For 14 crystals that contain sulfur, the table gives the effective electron mass, effective hole mass and volume per atom as we calculate them with r2SCAN, using VASP. Calculations of this kind do not show whether all of these crystals can be made, and some exist only on paper.

```
crystal      structure  electron mass (mₑ)  hole mass (mₑ)  volume per atom (Å³)
Al2GaInS6        P-6m2               0.146           0.242                  20.5
Cd4Te3S             Cm               0.107           0.253                  32.6
Cd4TeS3          P-43m               0.129           0.294                  27.7
Cd4TeSeS2           P1               0.115           0.294                  28.5
Cd5HgSe2S4        P3m1               0.106           0.299                  26.8
Cd6TeSe3S2        P3m1               0.101           0.305                  28.7
Zn3Cd2HgS6          P1               0.163           0.397                  22.4
Sc2GeS4           Cccm               0.508           0.423                  20.7
Mg2Cd2Te3S        Pmm2               0.177           0.575                  31.5
La3Lu4ScS12         Pm               2.712           0.578                  23.6
Zr3HfSn4S16       P2/m               0.261           0.732                  23.8
La2CdS4         spinel               0.282           0.865                  28.9
Li4SeS3           P3m1               0.487           1.049                  17.0
Sc2CdS4            I-4               1.255           2.427                  26.9
```

In most cases, a larger effective hole mass goes with a larger effective electron mass. Cd6TeSe3S2 and Al2GaInS6 go against this tendency. The effective hole mass of Cd6TeSe3S2 is larger (0.305 mₑ against 0.242 mₑ), yet its effective electron mass is smaller (0.101 mₑ against 0.146 mₑ). Averaged over the 3 crystals that contain scandium, the effective hole mass is 1.143 mₑ, against 0.482 mₑ for the remaining crystals.